Calculated maximum gap near the Fermi level and maximum atomic spin moment for point defects in crystals that contain silicon

The maximum gap near the Fermi level and maximum atomic spin moment of 8 point defects in crystals that contain silicon are given in the table. All of them were obtained from calculations with RPBE in SIESTA. For the crystal structures, a relaxation with another method, PBE, was done first.

| crystal | crystal structure | defect | max. gap near the Fermi level (eV) | max. spin moment of an atom (μB) |
|---|---|---|---|---|
| TiSiO4 | P2 | Ti vacancy (site 2 of 2), cell of 35 atoms | 2.646 | 0.973 |
| HfSi2SnO8 | I-4m2 | Si vacancy (site 2 of 2), cell of 35 atoms | 1.559 | 0.803 |
| SiSnC2 | P3m1 | C interstitial, cell of 37 atoms | 0.327 | 0.702 |
| LuTaSi2O8 | I-4 | Si vacancy (site 1 of 2), cell of 23 atoms | 2.908 | 0.693 |
| Si5GeN8 | I-4 | Si vacancy (site 1 of 2), cell of 27 atoms | 2.896 | 0.619 |
| Sc2Si2O7 | C2/m | Sn-doped, cell of 55 atoms | 2.250 | 0.377 |
| LuScSi2O7 | C2 | F-doped, cell of 33 atoms | 4.655 | 0.364 |
| HfSiC2 | R3m | Si vacancy, cell of 27 atoms | 0.557 | 0.343 |

Of the crystals in the table, the Ti vacancy in TiSiO4 has the largest maximum atomic spin moment (0.973 μB) and the Si vacancy in HfSiC2 the smallest maximum atomic spin moment (0.343 μB). I could not find any clear connection between the maximum atomic spin moment and the maximum gap near the Fermi level in these crystals. The maximum atomic spin moment is almost identical for the C interstitial in SiSnC2 and the Si vacancy in LuTaSi2O8, at 0.702 μB and 0.693 μB. Their maximum gap near the Fermi level is not: 0.327 eV for the C interstitial in SiSnC2 and 2.908 eV for the Si vacancy in LuTaSi2O8.